We calculate the density of states near the Fermi level and formation energy of 11 crystals of space group P3m1 with LDA in VASP 6.6.1 and collect the values in the table below. The mean atomic mass is not a result of the calculations but follows from the formula.

```
crystal     mean atomic mass (u)  DOS within 0.2 eV of the Fermi level (states/eV per atom)  formation energy (eV/atom)
Ge6SnC                     70.81                                                       0.16                       0.417
Ge6SnPb                    95.21                                                       0.13                       0.134
CdSiAs2                    72.58                                                       0.38                       0.084
GaInSbN                    80.08                                                       0.21                       0.027
AlCu                       45.26                                                       0.29                      -0.026
Ga3CoAu                    93.01                                                       0.26                      -0.277
VMoC                       52.97                                                       0.47                      -0.362
VMoAs2                     74.18                                                       0.61                      -0.415
EuSiCO                     52.01                                                       0.93                      -0.465
HfTa3Al2C2                 99.92                                                       0.32                      -0.626
ScCoTeSe                   77.61                                                       0.78                      -0.842
```

The table shows a tendency for the formation energy to decrease as the density of states near the Fermi level increases. Compare CdSiAs2 with Ga3CoAu: CdSiAs2 has the higher density of states near the Fermi level (0.38 states/eV per atom versus 0.26 states/eV per atom) but the higher formation energy (0.084 eV/atom versus -0.277 eV/atom). Of all entries, Ge6SnC reaches the highest formation energy (0.417 eV/atom), while ScCoTeSe stays at the lowest (-0.842 eV/atom).